## Calculated formation energy, mean nearest-neighbour distance and density of states near the Fermi level of crystals of three elements

For this report I calculated the formation energy, mean nearest-neighbour distance and density of states near the Fermi level of 12 crystals of three elements, using revTPSS in VASP 6.6.1, and the results are gathered in the table below. Unlike the other columns, the mean atomic mass comes straight from the formula rather than from the calculations.

```
crystal,formation energy (eV/atom),mean nearest-neighbour distance (Å),DOS within 0.2 eV of the Fermi level (states/eV per atom),mean atomic mass (u)
Zn2PBr (P-6m2),-0.0256,2.4823,0.125,60.41
GePb2C (Pmn2_1),0.9649,2.4294,0.158,124.76
Mg3TeO2 (P-3m1),-1.6965,2.3449,0.186,38.75
NbMoN2 (P-3m1),-0.7052,2.1970,0.404,54.22
Ti2TaSi2 (P4/mbm),-0.8550,2.4917,0.426,66.57
TaCrN2 (P4/mmm),-0.7604,2.1273,0.448,65.24
GaMo2C (P6_3/mmc),-0.2130,2.2676,0.551,68.41
Sc2Ge2B (I4/mmm),-0.1496,2.2593,0.566,49.20
HfMoN2 (P4/mmm),-1.0028,2.2069,0.629,75.61
In2Ni6C (Fm-3m),-0.1502,2.0674,0.654,65.98
HfWC2 (Pmm2),-0.1669,2.2117,0.747,96.59
K4SnP2 (R-3m),-0.1843,2.9964,0.808,48.15
```

The mean nearest-neighbour distance and the density of states near the Fermi level do not appear to be related in any obvious way here. K4SnP2 comes out with the largest mean nearest-neighbour distance in the table, 2.9964 Å, whilst In2Ni6C has the smallest mean nearest-neighbour distance, 2.0674 Å.